Here we compare 16 crystals that contain oxygen. For each, the table gives the maximum zone-centre phonon frequency without LO shift and mean nearest-neighbour distance. These were calculated with PET-OMat-S+D3(BJ), using UPET.

```json
[
  {"crystal": "TaSbO5 (I4mm)", "max. phonon at Γ, no LO shift (cm⁻¹)": 1002.3, "mean nearest-neighbour distance (Å)": 1.9087},
  {"crystal": "CrAsO4 (Cmcm)", "max. phonon at Γ, no LO shift (cm⁻¹)": 876.5, "mean nearest-neighbour distance (Å)": 1.7599},
  {"crystal": "HfTiO4 (I4_1md)", "max. phonon at Γ, no LO shift (cm⁻¹)": 799.8, "mean nearest-neighbour distance (Å)": 1.9768},
  {"crystal": "Li2ZrSeO6 (R3)", "max. phonon at Γ, no LO shift (cm⁻¹)": 780.1, "mean nearest-neighbour distance (Å)": 1.8714},
  {"crystal": "Cs2BiPO4 (C2)", "max. phonon at Γ, no LO shift (cm⁻¹)": 771.0, "mean nearest-neighbour distance (Å)": 2.1424},
  {"crystal": "Ga2O3 (C2/m)", "max. phonon at Γ, no LO shift (cm⁻¹)": 723.8, "mean nearest-neighbour distance (Å)": 1.8803},
  {"crystal": "AgNbO3 (C2/m)", "max. phonon at Γ, no LO shift (cm⁻¹)": 717.6, "mean nearest-neighbour distance (Å)": 2.0081},
  {"crystal": "Ba2ZrSnO6 (P4/mmm)", "max. phonon at Γ, no LO shift (cm⁻¹)": 691.5, "mean nearest-neighbour distance (Å)": 2.2573},
  {"crystal": "Li8PbO6 (R-3)", "max. phonon at Γ, no LO shift (cm⁻¹)": 638.8, "mean nearest-neighbour distance (Å)": 1.9134},
  {"crystal": "MgZnO2 (Pmc2_1)", "max. phonon at Γ, no LO shift (cm⁻¹)": 554.2, "mean nearest-neighbour distance (Å)": 1.9740},
  {"crystal": "MgZn3O4 (I-42m)", "max. phonon at Γ, no LO shift (cm⁻¹)": 539.3, "mean nearest-neighbour distance (Å)": 1.9789},
  {"crystal": "Zn3CdO4 (Pmm2)", "max. phonon at Γ, no LO shift (cm⁻¹)": 520.0, "mean nearest-neighbour distance (Å)": 2.0143},
  {"crystal": "YClO (P4/nmm)", "max. phonon at Γ, no LO shift (cm⁻¹)": 514.6, "mean nearest-neighbour distance (Å)": 2.4899},
  {"crystal": "BaZrO3 (cubic perovskite)", "max. phonon at Γ, no LO shift (cm⁻¹)": 488.0, "mean nearest-neighbour distance (Å)": 2.2797},
  {"crystal": "SnO (Pmn2_1)", "max. phonon at Γ, no LO shift (cm⁻¹)": 465.1, "mean nearest-neighbour distance (Å)": 2.1477},
  {"crystal": "Y2SO2 (P-3m1)", "max. phonon at Γ, no LO shift (cm⁻¹)": 458.4, "mean nearest-neighbour distance (Å)": 2.3752}
]
```

The mean nearest-neighbour distance and the maximum zone-centre phonon frequency without LO shift tend to move in opposite directions. A larger mean nearest-neighbour distance mostly comes with a lower maximum zone-centre phonon frequency without LO shift. An exception appears with Cs2BiPO4 and MgZnO2. Of the two, Cs2BiPO4 has the larger mean nearest-neighbour distance: 2.1424 Å versus 1.9740 Å. Its maximum zone-centre phonon frequency without LO shift, however, is higher: 771.0 cm⁻¹ versus 554.2 cm⁻¹. Consider the 3 crystals that contain zinc. Their maximum zone-centre phonon frequency without LO shift averages 537.8 cm⁻¹. For all other crystals, the average is 686.7 cm⁻¹.